## Calculated values: volume per atom, formation energy and density of states near the Fermi level of crystals of space group I4/mmm

For 6 crystals of space group I4/mmm I calculated volume per atom, formation energy and density of states near the Fermi level with r2SCAN. The runs were done in the unnamed plane-wave code, and the results are in the table.

| crystal | volume per atom (Å³) | formation energy (eV/atom) | DOS within 0.2 eV of the Fermi level (states/eV per atom) |
|---|---|---|---|
| Sc2CuO4 | 10.6 | -2.7885 | 0.09 |
| Y2CuO4 | 12.3 | -2.9580 | 0.10 |
| La2CuO4 | 14.4 | -2.8705 | 0.11 |
| AgAu2 | 17.6 | -0.0359 | 0.26 |
| ThAu2Si2 | 19.2 | -0.5783 | 0.28 |
| ThPt2B2C | 13.3 | -0.7324 | 0.42 |

As a rule, density of states near the Fermi level and volume per atom go up together here: a higher density of states near the Fermi level mostly comes with a larger volume per atom. Compare ThPt2B2C with AgAu2: density of states near the Fermi level 0.42 states/eV per atom against 0.26 states/eV per atom, so ThPt2B2C has the higher density of states near the Fermi level. Its volume per atom, 13.3 Å³, is still smaller than the 17.6 Å³ of AgAu2. Of all entries, ThPt2B2C has the highest density of states near the Fermi level, at 0.42 states/eV per atom. Sc2CuO4 has the lowest, at 0.09 states/eV per atom.